Computed mean nearest-neighbour distance and density for crystals of space group P-6m2

This table gives calculated mean nearest-neighbour distance and density for 13 crystals of space group P-6m2. The calculations used r2SCAN and were run in the unnamed plane-wave code. No calculation was needed for the mean atomic mass. It is fixed by each formula.

| crystal | mean atomic mass (u) | mean nearest-neighbour distance (Å) | density (g/cm³) |
|---|---|---|---|
| AlMoC2 | 37 | 2.014 | 5.310 |
| Ti2Ta3NbN6 | 68 | 2.169 | 11.008 |
| Ta3Nb2N5 | 80 | 2.224 | 12.273 |
| Ti4AlSiN2 | 34 | 2.242 | 4.505 |
| TiTaCo6 | 73 | 2.446 | 10.583 |
| GaRu3Ge2 | 86 | 2.562 | 8.623 |
| Ru5Mo | 100 | 2.655 | 12.022 |
| La2BeSb2S | 94 | 2.708 | 4.465 |
| La2BeSb2Se | 102 | 2.728 | 4.637 |
| Au2PdSn | 155 | 2.751 | 12.388 |
| La2BeSb2Te | 110 | 2.762 | 4.669 |
| SrGaGe | 77 | 2.780 | 5.131 |
| BaPtSb | 151 | 2.963 | 8.425 |

There is a clear tendency here. Where the mean atomic mass is higher, the mean nearest-neighbour distance is usually larger too. The tendency does not hold for Ru5Mo and SrGaGe. With 100 u, Ru5Mo has a higher mean atomic mass than SrGaGe (77 u), while its mean nearest-neighbour distance, 2.655 Å, is smaller than that of SrGaGe (2.780 Å). Ti2Ta3NbN6 and Ti4AlSiN2 are another exception. Ti2Ta3NbN6 has the higher mean atomic mass (68 u against 34 u), yet its mean nearest-neighbour distance is smaller than that of Ti4AlSiN2: 2.169 Å against 2.242 Å. Swapping one element for the next one down its group raises the mean nearest-neighbour distance each time: La2BeSb2S 2.708 Å, La2BeSb2Se 2.728 Å, La2BeSb2Te 2.762 Å. BaPtSb has the largest mean nearest-neighbour distance in the table, at 2.963 Å. AlMoC2 has the smallest mean nearest-neighbour distance, at 2.014 Å.